Table of formation energy and mean nearest-neighbour distance: crystals that contain gallium

GPAW calculations with PBEsol+D3(BJ) gave the formation energy and mean nearest-neighbour distance of the 16 crystals that contain gallium set out in the table. Unlike the other columns, the mean atomic mass is not a computed quantity but follows from the formula.

| crystal | mean atomic mass (u) | formation energy (eV/atom) | mean nearest-neighbour distance (Å) |
|---|---|---|---|
| GaSe (zinc blende) | 74.35 | −0.107 | 2.5997 |
| GaBP2 (R3m) | 35.62 | −0.114 | 2.0620 |
| Ga3Sb2As (P-4m2) | 87.94 | −0.118 | 2.5503 |
| GaIn5As3P3 (P3m1) | 80.13 | −0.150 | 2.5148 |
| GaInP2 (P3m1) | 61.62 | −0.220 | 2.3985 |
| AlGaIn2As3P (Cm) | 72.76 | −0.224 | 2.4436 |
| Al2GaSbP2 (P3m1) | 51.23 | −0.228 | 2.3966 |
| AlGaIn2As2P2 (Cmm2) | 67.27 | −0.240 | 2.4292 |
| GaInN2 (P3m1) | 53.14 | −0.272 | 2.0027 |
| Al2GaB3P3N3 (P-62m) | 24.25 | −0.277 | 1.8265 |
| GaAlAs2 (P3m1) | 61.64 | −0.301 | 2.4373 |
| Al2GaAsP2 (P3m1) | 43.43 | −0.397 | 2.3662 |
| Ga4Te2SeS (P3m1) | 80.64 | −0.397 | 2.4707 |
| Al5GaAs3P3 (P3m1) | 43.53 | −0.407 | 2.3780 |
| GaAlP2 (R3m) | 39.66 | −0.427 | 2.3519 |
| Ga2Cu2TeS3 (C2) | 61.29 | −0.515 | 2.3002 |

Where the mean atomic mass is higher, the mean nearest-neighbour distance is mostly larger as well, though not in every case. It does not hold for GaInN2 against Al2GaAsP2: mean atomic mass 53.14 u against 43.43 u, but mean nearest-neighbour distance 2.0027 Å against 2.3662 Å, so the mean nearest-neighbour distance of GaInN2 is smaller. Ga2Cu2TeS3 and Al5GaAs3P3 also break the pattern. Although Ga2Cu2TeS3 has a higher mean atomic mass than Al5GaAs3P3 (61.29 u and 43.53 u respectively), its mean nearest-neighbour distance is smaller: 2.3002 Å, compared with 2.3780 Å. The mean nearest-neighbour distance is largest for GaSe (2.5997 Å) and smallest for Al2GaB3P3N3 (1.8265 Å). Whether every crystal here can actually be made is not something these calculations tell us. Some are known only on paper.